**Band gaps of crystals that contain zirconium**

Below you'll find band gaps for 8 crystals that contain zirconium. These are calculated values. I used GPAW with HSE06@PBE. The structures were relaxed with PBEsol before these calculations. The mean atomic mass column comes straight from the formula, not from the calculations.

```json
[
  {"crystal": "ZrHfS4", "structure": "P2_1/c", "mean atomic mass (u)": 66, "band gap (eV)": 1.36},
  {"crystal": "SrZr2Nb2Pb2O12", "structure": "R-3m", "mean atomic mass (u)": 56, "band gap (eV)": 4.12},
  {"crystal": "BaSrZrSnO6", "structure": "P4mm", "mean atomic mass (u)": 53, "band gap (eV)": 4.21},
  {"crystal": "Zr3HfO8", "structure": "P-42m", "mean atomic mass (u)": 48, "band gap (eV)": 6.18},
  {"crystal": "Zr2HfSiO8", "structure": "C2/m", "mean atomic mass (u)": 43, "band gap (eV)": 4.41},
  {"crystal": "Zr3GeO8", "structure": "Amm2", "mean atomic mass (u)": 40, "band gap (eV)": 4.25},
  {"crystal": "ZrZn2GeO6", "structure": "R3", "mean atomic mass (u)": 39, "band gap (eV)": 5.07},
  {"crystal": "ZrSiO4", "structure": "Pmc2_1", "mean atomic mass (u)": 31, "band gap (eV)": 6.55}
]
```

ZrSiO4 has the largest band gap, at 6.55 eV. ZrHfS4 has the smallest, at 1.36 eV. If you sort by mean atomic mass, the band gap mostly drops as you go. A higher mean atomic mass tends to mean a smaller band gap. Zr3GeO8 and Zr3HfO8 are a counterexample. With 48 u against 40 u, Zr3HfO8 has the higher mean atomic mass. But its band gap is larger: 6.18 eV, against 4.25 eV for Zr3GeO8.